The table lists maximum atomic spin moment and defect formation energy for 10 point defects in crystals that contain manganese, all calculated with PBEsol in VASP.

| crystal | crystal structure | defect | max. spin moment of an atom (μB) | defect formation energy (eV) |
|---|---|---|---|---|
| ZrTiMn2O6 | R3 | Mn-on-Ti antisite, cell of 40 atoms | 4.33 | 4.104 |
| MnBiS2Cl | C2/m | S-on-Cl antisite, cell of 30 atoms | 4.33 | 0.993 |
| MnBi2Te4 | – | Bi-on-Te antisite (next to 3 Mn), sheet, cell of 28 atoms | 4.16 | 1.045 |
| Mn2ZnTe3 | P-3m1 | Zn-on-Te antisite (next to 6 Mn), cell of 24 atoms | 3.78 | 1.536 |
| Mn2O3 | Ia-3 | Mn vacancy (site 1 of 2), cell of 39 atoms | 3.66 | 1.944 |
| BaMn2As2 | I4/mmm | Ba vacancy, cell of 24 atoms | 3.11 | 3.195 |
| MnFeCo3Ni3 | R-3m | Fe-on-Mn antisite, cell of 32 atoms | 2.81 | -0.211 |
| Li2MgMn3O8 | R-3m | O vacancy (next to 1 Li and 3 Mn), cell of 27 atoms | 2.78 | 3.998 |
| LaMnSi | P4/nmm | La-on-Mn antisite, cell of 24 atoms | 2.17 | 2.700 |
| MnGa4 | Im-3m | C interstitial, cell of 31 atoms | 0.99 | 2.689 |

Comparing the maximum atomic spin moment with the defect formation energy row by row gives no clear pattern. The Fe-on-Mn antisite in MnFeCo3Ni3 and the O vacancy in Li2MgMn3O8 have nearly the same maximum atomic spin moment, 2.81 μB and 2.78 μB, yet clearly different values of defect formation energy: -0.211 eV and 3.998 eV.

The defects are neutral, and their energies are for atoms exchanged with the pure elements.